For 18 point defects in crystals that contain tin, the table reports change in volume per atom and substitution energy as obtained from calculations with rev-vdW-DF2. These calculations were carried out in CP2K 2026.2.

```
crystal     crystal structure                      defect  change in volume (%)  substitution energy (eV)
HfSnSe4                 P-3m1  Ga-doped, cell of 24 atoms                  −1.9                     3.835
HfSn3O8                  C222  Sb-doped, cell of 48 atoms                   0.9                     1.786
Ba2ZrSnO6              P4/mmm  Sb-doped, cell of 40 atoms                   1.2                     1.513
HfSnTe2S2                Imma  Sb-doped, cell of 24 atoms                  −0.5                     1.118
TiSn2Se5S                  Cm  Sb-doped, cell of 27 atoms                   0.5                     0.347
SnSb2Te4                 R-3m  Ga-doped, cell of 28 atoms                  −1.9                     0.227
Ge3SnTe3Se                 Pm  In-doped, cell of 32 atoms                  −0.8                     0.113
Ge5Sn3                     R3  Al-doped, cell of 32 atoms                   0.4                    −0.016
Si2Ge3Sn               Pmn2_1  Al-doped, cell of 24 atoms                   0.7                    −0.069
Sn3Se4S2                   Cm   I-doped, cell of 27 atoms                   3.6                    −0.103
TaSnSe4                 P-3m1  Nb-doped, cell of 24 atoms                   0.1                    −0.121
SiGe2Sn                   R3m  Ga-doped, cell of 28 atoms                  −2.0                    −0.264
Sn3PbTe4                 Cmmm  Cl-doped, cell of 32 atoms                  −0.3                    −0.507
TaSn2Se4S2               P3m1  Cl-doped, cell of 36 atoms                   1.2                    −0.640
ZnSnP2                  I-42d   Y-doped, cell of 32 atoms                   1.1                    −0.760
SnBiSbTe4                 R3m  Zr-doped, cell of 28 atoms                  −0.6                    −1.117
SnS2                   P6_3mc  Lu-doped, cell of 24 atoms                  −1.2                    −3.036
LiSn2SbO6                  R3  Nb-doped, cell of 30 atoms                   1.2                    −3.237
```

The change in volume per atom varies without a clear dependence on the substitution energy.